### Computed shear modulus, Debye temperature, longitudinal speed of sound and minimum optical phonon frequency of crystals of space group Pmm2 that contain antimony

The table lists the shear modulus, Debye temperature, longitudinal speed of sound and minimum optical phonon frequency of 7 crystals of space group Pmm2 that contain antimony, calculated with PBEsol in the unnamed plane-wave code.

| crystal | shear modulus (GPa) | elastic Debye temperature (K) | longitudinal speed of sound (km/s) | min. optical phonon at Γ (cm⁻¹) |
|---|---|---|---|---|
| GaIn3Sb4 | 21.7 | 202.5 | 3.60 | 35.4 |
| In6Sb5P | 21.5 | 203.5 | 3.65 | 31.9 |
| AlGa2InSb4 | 27.2 | 241.6 | 4.04 | 37.7 |
| Ga6Sb5P | 32.2 | 268.4 | 4.23 | 43.4 |
| Al6Sb5P | 31.0 | 304.2 | 4.95 | 48.3 |
| AlGaSbP | 37.2 | 337.8 | 5.21 | 72.7 |
| Al6Sb3AsP2 | 34.5 | 347.0 | 5.50 | 49.0 |

On the whole, the shear modulus increases with the minimum optical phonon frequency, though the trend admits exceptions. Take Al6Sb5P and Ga6Sb5P. The minimum optical phonon frequency of Al6Sb5P is higher, 48.3 cm⁻¹ against 43.4 cm⁻¹, but its shear modulus, 31.0 GPa, is lower than that of Ga6Sb5P, 32.2 GPa. The minimum optical phonon frequency decreases steadily down the group in the series Al6Sb5P 48.3 cm⁻¹, Ga6Sb5P 43.4 cm⁻¹, In6Sb5P 31.9 cm⁻¹. The results say nothing about whether all of these crystals can be produced, and some are purely hypothetical.